### Results for point defects in crystals that contain oxygen: defect formation energy and gap between filled and empty levels

The table lists the defect formation energy and gap between filled and empty levels of 11 point defects in crystals that contain oxygen, calculated with PBE in ABINIT.

```
crystal    crystal structure                                             defect  defect formation energy (eV)  gap between filled and empty levels (eV)
NbPO5                 P4/nmm                        P vacancy, cell of 27 atoms                         15.47                                      0.00
Mg4SnPbO8              F-43m                       Mg vacancy, cell of 27 atoms                          8.92                                      0.00
Ta2O5                   Pbam          O vacancy (site 2 of 3), cell of 27 atoms                          5.99                                      0.88
Zr2SiGeO8                I-4  Si-on-Zr antisite (site 2 of 2), cell of 24 atoms                          5.43                                      2.78
Ga2CdO4               spinel                       Cd vacancy, cell of 27 atoms                          5.16                                      0.00
AlGaO3                    Cm  Ga-on-Al antisite (6-fold site), cell of 30 atoms                          2.96                                      2.95
NbAlPb2O6             P4/mmm                  Al interstitial, cell of 31 atoms                          2.95                                      0.00
MgZnSn2O6                 R3                Sn-on-Zn antisite, cell of 40 atoms                          1.67                                      0.78
MgH4Cl2O2               C2/m                  Li interstitial, cell of 37 atoms                          1.22                                      0.00
ZnO              zinc blende                  Li interstitial, cell of 33 atoms                         -0.50                                      0.00
HfSn3O8                 Cmmm  Hf-on-Sn antisite (site 1 of 2), cell of 24 atoms                         -5.51                                      1.96
```

The defect formation energy ranges from -5.51 eV for the Hf-on-Sn antisite in HfSn3O8 to 15.47 eV for the P vacancy in NbPO5. We find no clear link between the gap between filled and empty levels and the defect formation energy in this set.

All defects carry no charge. Their energies assume that atoms are exchanged with the pure elements.